We report the volume per atom and density of 10 crystals of two elements, calculated at the PBE level with VASP. Mean atomic masses follow directly from the chemical formulae and were not computed.

| crystal | structure | volume per atom (Å³) | density (g/cm³) | mean atomic mass (u) |
|---|---|---|---|---|
| Ag3Sb2 | P4_2/mcm | 26.48 | 7.1 | 113.4 |
| WB2 | P6/mmm | 8.88 | 12.8 | 68.5 |
| TaBr5 | P1 | 47.07 | 3.4 | 96.7 |
| InSe2 | cubic Laves | 25.42 | 5.9 | 90.9 |
| KRh | P-1 | 21.53 | 5.5 | 71.0 |
| ZrB2 | I4/mcm | 12.35 | 5.1 | 37.6 |
| NaAu | Cm | 27.70 | 6.6 | 110.0 |
| IrC3 | Im-3m | 8.96 | 10.6 | 57.1 |
| Ta2Al5 | Cmmm | 17.35 | 6.8 | 71.0 |
| CaBr | WC type | 29.26 | 3.4 | 60.0 |

The data show a tendency for density to be lower where volume per atom is larger. Compared with ZrB2, Ag3Sb2 has a larger volume per atom (26.48 Å³ versus 12.35 Å³) and yet a higher density (7.1 g/cm³ versus 5.1 g/cm³). The higher density of Ag3Sb2 compared with ZrB2, despite more volume per atom, follows from its heavier atoms: the mean atomic mass is 113.4 u against 37.6 u. Density is mean atomic mass divided by volume per atom. We find the smallest volume per atom for WB2, 8.88 Å³, and the largest for TaBr5, 47.07 Å³.